This table gives 10 arsenic-doped crystals and their distance to the site's neighbours and change in volume per atom. All values come from r2SCAN calculations run in VASP.

| crystal | crystal structure | defect | mean distance to neighbours (Å) | change in volume (%) |
|---|---|---|---|---|
| CdTe | wurtzite | As-doped, cell of 36 atoms | 2.5982 | -1.35 |
| PdSe2 | Pa-3 | As-doped, cell of 24 atoms | 2.5124 | -0.58 |
| SiGe | P3m1 | As-doped, cell of 24 atoms | 2.4669 | -0.06 |
| Si3Ge5 | P3m1 | As-doped, cell of 32 atoms | 2.4701 | 0.38 |
| ZrHfSi2 | Amm2 | As-doped, cell of 24 atoms | 2.7307 | 0.55 |
| Si | R-3 | As-doped, cell of 32 atoms | 2.4497 | 0.56 |
| SiGe3 | P3m1 | As-doped, cell of 32 atoms | 2.5131 | 0.83 |
| GaAlP2 | R3m | As-doped, cell of 28 atoms | 2.4171 | 0.86 |
| ZnAg2SiO4 | Pc | As-doped, cell of 32 atoms | 2.3515 | 3.17 |
| Al3Ga2InN6 | Pm | As-doped, cell of 24 atoms | 2.2918 | 6.61 |

Among these crystals, the distance to the site's neighbours is largest for As-doped ZrHfSi2 and smallest for As-doped Al3Ga2InN6. The values are 2.7307 Å and 2.2918 Å. The distance to the site's neighbours and the change in volume per atom tend to move in opposite directions. A larger distance to the site's neighbours usually goes with a smaller change in volume per atom. The tendency does not hold for As-doped ZrHfSi2 and As-doped PdSe2. The distance to the site's neighbours of As-doped ZrHfSi2 is larger: 2.7307 Å against 2.5124 Å. But its change in volume per atom is larger: 0.55 % against -0.58 %. An additional exception involves As-doped SiGe3 and As-doped SiGe. As-doped SiGe3 has a larger distance to the site's neighbours, with 2.5131 Å against 2.4669 Å for As-doped SiGe. Its change in volume per atom of 0.83 % is nevertheless larger than the -0.06 % of As-doped SiGe.